# Crystals of space group Pmmn: calculated mean nearest-neighbour distance and density

Calculations with EAM in LAMMPS provide the mean nearest-neighbour distance and density of the 12 crystals of space group Pmmn compiled below. Unlike the other quantities, the mean atomic mass is obtained from the formula rather than from the calculations.

| crystal | mean nearest-neighbour distance (Å) | density (g/cm³) | mean atomic mass (u) |
|---|---|---|---|
| CuPt | 2.54 | 16.66 | 129.31 |
| NiPt | 2.51 | 16.61 | 126.89 |
| TiTaWMo | 2.78 | 12.61 | 127.15 |
| AgPd | 2.79 | 11.27 | 107.15 |
| TiAgPd2 | 2.81 | 9.40 | 92.14 |
| FeNi3 | 2.43 | 9.13 | 57.98 |
| CoCu | 2.50 | 8.87 | 61.24 |
| AlAg3 | 2.86 | 8.53 | 87.65 |
| FeNi | 2.48 | 8.44 | 57.27 |
| AlNi | 2.43 | 5.81 | 42.84 |
| AlCu | 2.51 | 5.72 | 45.26 |
| ZrTi | 3.01 | 5.67 | 69.55 |

For the majority of entries, a higher density is accompanied by a higher mean atomic mass. FeNi and ZrTi depart from this tendency. FeNi has the higher density (8.44 g/cm³ against 5.67 g/cm³), yet its mean atomic mass (57.27 u) is lower than that of ZrTi (69.55 u). That ZrTi is less dense than FeNi despite its heavier atoms is explained by the room its atoms occupy: the volume per atom is 20.385 Å³, compared with 11.270 Å³. A mean density of 6.69 g/cm³ is found for the 3 crystals that contain aluminium, against 10.96 g/cm³ for the rest. The lowest density in the table is that of ZrTi (5.67 g/cm³), and the highest density is that of CuPt (16.66 g/cm³).